**Computed net spin moments per atom for crystals that contain phosphorus**

Below are net spin moments per atom of 13 crystals that contain phosphorus. The values come from PBEsol calculations run in GPAW 26.7.0. Mean atomic mass is not a calculated result. It follows from the formula.

| crystal | mean atomic mass (u) | net moment per atom (μB) |
|---|---|---|
| Ba2Fe4P3Br3 (Amm2) | 69.2 | 0.871 |
| SrFe2P4O14 (P-1) | 26.1 | 0.476 |
| Fe4P (Pm-3m) | 50.9 | 1.855 |
| Ti2Co12P7 (P-6) | 48.6 | 0.230 |
| Nb2MnCrP2 (Pmn2_1) | 59.1 | 0.464 |
| Hf2Co12P7 (P-6) | 61.0 | 0.191 |
| BaMoP2O8 (C2/m) | 35.3 | 0.167 |
| Fe2PO5 (I4_1/amd) | 27.8 | 0.000 |
| CeAg2P2 (P4/nmm) | 83.6 | 0.165 |
| Na2Fe3P2Cl2 (C2/c) | 38.5 | 0.665 |
| Ni3P2O8 (P2_1/c) | 28.2 | 0.462 |
| Na2Mn3P2Cl2 (C2/c) | 38.2 | 0.903 |
| MnP (NiAs type) | 43.0 | 0.546 |

Within these crystals, net spin moment per atom says little about mean atomic mass. Compare BaMoP2O8 and CeAg2P2: net spin moment per atom nearly equal at 0.167 μB and 0.165 μB, mean atomic mass well apart at 35.3 u and 83.6 u. Fe4P has the largest net spin moment per atom, 1.855 μB. Fe2PO5 has the smallest, 0.000 μB.

Calculations like these say nothing about synthesis. Some of the crystals listed exist only on paper.